Crystals of space group P2/c that contain oxygen, lattice parameter b, volume per atom and lattice parameter c

For 11 crystals of space group P2/c that contain oxygen, the table gives the lattice parameter b, volume per atom and lattice parameter c as calculated with WC in SIESTA.

| crystal | b (Å) | volume per atom (Å³) | c (Å) |
|---|---|---|---|
| LaTaO4 | 5.676 | 13.626 | 5.46 |
| LaNbO4 | 5.674 | 13.614 | 5.47 |
| YNbO4 | 5.401 | 12.079 | 5.29 |
| LuTaO4 | 5.350 | 11.718 | 5.23 |
| ScNbO4 | 5.667 | 11.563 | 5.09 |
| MnWO4 | 5.718 | 11.268 | 4.99 |
| ZnWO4 | 5.718 | 10.998 | 4.93 |
| FeWO4 | 5.670 | 10.825 | 4.94 |
| GeSnO4 | 5.555 | 10.798 | 5.05 |
| NiWO4 | 5.643 | 10.471 | 4.91 |
| NbAlO4 | 5.454 | 10.081 | 4.88 |

Highest value of volume per atom: LaTaO4, 13.626 Å³. Lowest value: NbAlO4, 10.081 Å³. A larger lattice parameter c generally goes with a larger volume per atom.

GeSnO4 and ZnWO4 run against this tendency. GeSnO4 has the larger lattice parameter c, 5.05 Å against 4.93 Å, but its volume per atom, 10.798 Å³, is smaller than the 10.998 Å³ of ZnWO4. The 4 crystals that contain tungsten have a mean volume per atom of 10.890 Å³. The others have a mean of 11.926 Å³.